Table of maximum atomic spin moment and Fermi velocity for crystals of space group P3m1 that contain platinum

The table lists the maximum atomic spin moment and Fermi velocity of 7 crystals of space group P3m1 that contain platinum, calculated with PBEsol in GPAW.

| crystal | max. spin moment of an atom (μB) | mean Fermi velocity (×10⁵ m/s) |
|---|---|---|
| CoCuPt | 1.761 | 3.7 |
| Co2NiPt | 1.792 | 3.6 |
| CoNiPt | 1.824 | 3.4 |
| CoNiPt2 | 1.959 | 3.2 |
| MnFePt | 3.026 | 2.9 |
| MnNiPt | 3.138 | 2.9 |
| FeCoPt | 2.677 | 2.7 |

- With 3.7 ×10⁵ m/s, the Fermi velocity of CoCuPt is the highest in the table. The Fermi velocity of FeCoPt, 2.7 ×10⁵ m/s, is the lowest.
- The maximum atomic spin moment mostly runs against the Fermi velocity: crystals with a higher Fermi velocity generally show a smaller maximum atomic spin moment.
- Compare MnNiPt with FeCoPt: the Fermi velocity is higher for MnNiPt (2.9 ×10⁵ m/s) than for FeCoPt (2.7 ×10⁵ m/s), while the maximum atomic spin moment of MnNiPt (3.138 μB) is larger than that of FeCoPt (2.677 μB). This is an exception to the tendency.